Computed values for point defects in crystals that contain silicon: change in volume per atom and distance to the site's neighbours

Here is what I got for 6 point defects in crystals that contain silicon. The table lists their change in volume per atom and distance to the site's neighbours, all calculated with PET-OMAD-S in UPET 0.3.1.

\begin{tabular}{lrrrr}
\hline
crystal & crystal structure & defect & change in volume (\%) & mean distance to neighbours (Å) \\
\hline
NbSi2 & P6\_222 & 11.1\% Sc & 0.987 & 2.7278 \\
NiSi & P2\_13 & 12.5\% In & 5.034 & 2.5772 \\
HfSi4GeN8 & F-43m & 12.5\% O & 0.440 & 1.9602 \\
RuSi & P2\_13 & Sb-doped, cell of 32 atoms & 2.251 & 2.7918 \\
Si3Ge4Sn & Cm & 16.7\% Ga & 0.643 & 2.4321 \\
CoNiSi4 & R-3m & Al-doped, cell of 24 atoms & 0.770 & 2.5326 \\
\hline
\end{tabular}

The change in volume per atom ranges from 0.440 % for HfSi4GeN8 with 12.5% O up to 5.034 % for NiSi with 12.5% In. As a rough trend, the entries with a larger distance to the site's neighbours also have a larger change in volume per atom. It doesn't hold for every pair. For NbSi2 with 11.1% Sc I get a distance to the site's neighbours of 2.7278 Å and a change in volume per atom of 0.987 %, for NiSi with 12.5% In a distance to the site's neighbours of 2.5772 Å and a change in volume per atom of 5.034 %, so NbSi2 with 11.1% Sc has the larger distance to the site's neighbours but its change in volume per atom is smaller.